Below you will find 10 crystals with the rock-salt structure that contain selenium. Their elastic constant C11 and lattice parameter a were computed with PBEsol in GPAW.

```
crystal  C11 (GPa)   a (Å)
PdSe        251.72  5.2028
ZnSe        142.82  5.2678
YSe         220.43  5.6841
LuSe        241.65  5.5530
CaSe        118.88  5.8758
CuSe        201.60  5.0545
PtSe        295.28  5.2121
MgSe        127.67  5.4479
CdSe        126.20  5.6205
SrSe        107.73  6.2080
```

The highest elastic constant C11 in the table belongs to PtSe (295.28 GPa). The lowest elastic constant C11 belongs to SrSe (107.73 GPa). Crystals with a higher elastic constant C11 tend to have a smaller lattice parameter a, though not in every case.

Compare YSe with MgSe: YSe has a higher elastic constant C11 (220.43 GPa versus 127.67 GPa), and still its lattice parameter a of 5.6841 Å is larger than the 5.4479 Å of MgSe. In the series MgSe 127.67 GPa, CaSe 118.88 GPa, SrSe 107.73 GPa, only one element changes, moving down a group, and the elastic constant C11 decreases every time.